Boron vacancies: outward shift of the neighbours, defect formation energy and maximum shift of a host atom

For 8 boron vacancies I have put together the outward shift of the neighbours, defect formation energy and maximum shift of a host atom below. None of these numbers are measured. They come from MACE-MPA-0 calculations run in MACE.

```
crystal,crystal structure,defect,mean outward shift of neighbours (Å),defect formation energy (eV),max. shift of a host atom (Å)
Mg3BN3,P4/mmm,"B vacancy, cell of 55 atoms",0.36,3.77,0.360
YB2,P6/mmm,"B vacancy, cell of 23 atoms",0.23,1.46,0.234
GaBP2,R3m,"B vacancy, +1.6% biaxial strain in the (0001) plane, cell of 27 atoms",0.13,0.73,0.313
LaRh3B2,P6/mmm,"B vacancy, cell of 35 atoms",0.08,1.05,0.121
TaMo2B6,P6/mmm,"B vacancy (site 2 of 2), cell of 35 atoms",0.00,-0.19,0.186
Fe3CoB2,Fmm2,"B vacancy, +1.6% biaxial strain in the (010) plane, cell of 23 atoms",-0.01,1.64,0.043
W2B,I4/mcm,"B vacancy, cell of 23 atoms",-0.02,1.05,0.076
B2AsP,P-4m2,"B vacancy, cell of 31 atoms",-0.08,1.96,0.169
```

- The outward shift of the neighbours and the maximum shift of a host atom mostly move together in this table, with a larger outward shift of the neighbours usually meaning a larger maximum shift of a host atom.
- An example that does not fit is the B vacancy in Fe3CoB2, whose outward shift of the neighbours of -0.01 Å is larger than the -0.08 Å of the B vacancy in B2AsP, while its maximum shift of a host atom, at 0.043 Å, is smaller than the 0.169 Å of the B vacancy in B2AsP.
- The B vacancy in Mg3BN3 has the largest outward shift of the neighbours in the table, at 0.36 Å. The smallest outward shift of the neighbours belongs to the B vacancy in B2AsP, at -0.08 Å.

We treat the defects as neutral, and the energies assume atoms are exchanged with the pure elements.